# Computed values of lattice parameter a and minimum direct gap across crystals with the wurtzite structure

For 8 crystals with the wurtzite structure, the lattice parameter a and minimum direct gap were calculated with PBE+D4 using VASP 6.6.1. The results are collected in the following table. The mean atomic mass listed in the table is not a result of the calculations but follows directly from the chemical formula.

```
crystal   a (Å)  minimum direct gap (eV)  mean atomic mass (u)
CdSe     4.3271                     0.62                  95.7
CdS      4.1472                     1.19                  72.2
BN       2.5426                     8.30                  12.4
CdTe     4.5996                     0.75                 120.0
AlAs     3.9983                     1.80                  51.0
ZnSe     3.9958                     1.33                  72.2
GaAs     3.9907                     0.48                  72.3
ZnO      3.2598                     0.75                  40.7
```

Of the crystals in the table, CdTe has the largest lattice parameter a at 4.5996 Å, and BN the smallest at 2.5426 Å. There is a general tendency for the mean atomic mass to be higher in crystals with a larger lattice parameter a. Not every pair follows the trend, however. AlAs has a larger lattice parameter a than GaAs, with 3.9983 Å compared with 3.9907 Å, but its mean atomic mass of 51.0 u is lower than the 72.3 u of GaAs. The lattice parameter a increases monotonically in the series CdS 4.1472 Å, CdSe 4.3271 Å, CdTe 4.5996 Å, where only one element varies, down a group of the periodic table.